GPAW was used to compute the band gaps of 10 crystals of four elements with GLLB-SC. The table collects the results. These calculations start from structures that were already relaxed with PBEsol. Unlike the other values, the mean atomic mass is fixed by the formula alone.

```
crystal             band gap (eV)  mean atomic mass (u)
BaSrHf2O6 (P4/mmm)           6.73                  67.8
Ba2ZnMoO6 (Fm-3m)            4.01                  53.2
AlGa3AsP3 (Cm)               2.41                  50.5
ScTa2AlO8 (P2)               6.28                  46.8
Mg3Zn3Se2S4 (Cm)             2.75                  46.3
Zn3As2S2Cl8 (C2/m)           4.10                  46.2
MgHgH3F (Amm2)               1.17                  41.2
Mg3ZnSi4P8 (P1)              2.76                  31.2
Ca3AsPO8 (R3m)               7.48                  27.2
Si2CSO (Cc)                  4.66                  23.2
```

At the top for band gap stands Ca3AsPO8, with 7.48 eV. At the bottom stands MgHgH3F, with 1.17 eV. Knowing the band gap of a crystal in this table tells you little about its mean atomic mass.